**Calculated density and volume per atom of crystals that contain yttrium**

For 16 crystals that contain yttrium, the table gives the density and volume per atom as calculated with LDA in GPAW. The mean atomic mass follows from the formula and is not a calculated result.

| crystal | density (g/cm³) | volume per atom (Å³) | mean atomic mass (u) |
|---|---|---|---|
| NaYF4 (R-3m) | 4.059 | 12.8 | 31.31 |
| YScAlN3 (Imm2) | 5.050 | 11.1 | 33.81 |
| YVO4 (I4_1/amd) | 4.467 | 12.6 | 33.97 |
| YC2 (P6/mmm) | 6.669 | 9.4 | 37.64 |
| YTaSiGeO8 (I-4) | 6.910 | 10.0 | 41.55 |
| YNbSiGeS8 (I-4m2) | 3.562 | 20.9 | 44.92 |
| LaY5Nb2O14 (C2/m) | 5.934 | 12.6 | 45.15 |
| YCo3B2 (P6/mmm) | 7.741 | 10.3 | 47.89 |
| YSi2 (P6/mmm) | 4.424 | 18.2 | 48.36 |
| Y6ScInN8 (C2/m) | 6.287 | 13.3 | 50.33 |
| LaYTaNbO8 (C2) | 7.037 | 12.4 | 52.47 |
| YTi2Ga4 (I4/mmm) | 6.595 | 16.7 | 66.22 |
| YHfC2 (R-3m) | 8.947 | 13.5 | 72.85 |
| YGa2 (P6/mmm) | 6.434 | 19.6 | 76.12 |
| Y3InAg2 (P-3m1) | 7.219 | 22.9 | 99.55 |
| YPtSb (half-Heusler) | 9.947 | 22.6 | 135.25 |

- In the table, the largest volume per atom belongs to Y3InAg2 (22.9 Å³) and the smallest volume per atom to YC2 (9.4 Å³).
- Where the volume per atom is larger, the mean atomic mass is mostly higher as well.
- Against this tendency, NaYF4 has a larger volume per atom than YCo3B2 (12.8 Å³ and 10.3 Å³) and still a lower mean atomic mass (31.31 u and 47.89 u).

LDA tends to give slightly smaller volumes than measured, and correspondingly slightly high densities. These results say nothing about whether each crystal can be made, and some of them have only been proposed on paper.